We consider 7 crystals of the CdI2 type. Their density and volume per atom, given in the table, are results of BLYP+D3(BJ) calculations carried out in VASP 6.6.1. Unlike the other columns, the mean atomic mass is not calculated but obtained from the formula of each crystal.

| crystal | density (g/cm³) | volume per atom (Å³) | mean atomic mass (u) |
|---|---|---|---|
| W2C | 16.8 | 12.48 | 127 |
| PtSe2 | 9.7 | 20.09 | 118 |
| FeI2 | 5.7 | 29.81 | 103 |
| TiTe2 | 6.6 | 25.50 | 101 |
| PtS2 | 8.2 | 17.41 | 86 |
| TaS2 | 7.4 | 18.44 | 82 |
| VS2 | 4.0 | 16.02 | 38 |

A general tendency may be observed here: the higher the mean atomic mass, the higher, as a rule, the density. The tendency does not hold in every case. Compare FeI2 and PtS2: the former has the higher mean atomic mass (103 u against 86 u), but its density is lower (5.7 g/cm³ against 8.2 g/cm³).

FeI2 is the less dense of the two, although its atoms are heavier. The reason is that they take up more room: the volume per atom is 29.81 Å³ for FeI2 against 17.41 Å³ for PtS2. Since density is the mean atomic mass divided by the volume per atom, this accounts fully for the difference. Of the crystals in the table, W2C has the highest density, at 16.8 g/cm³, and VS2 the lowest, at 4.0 g/cm³.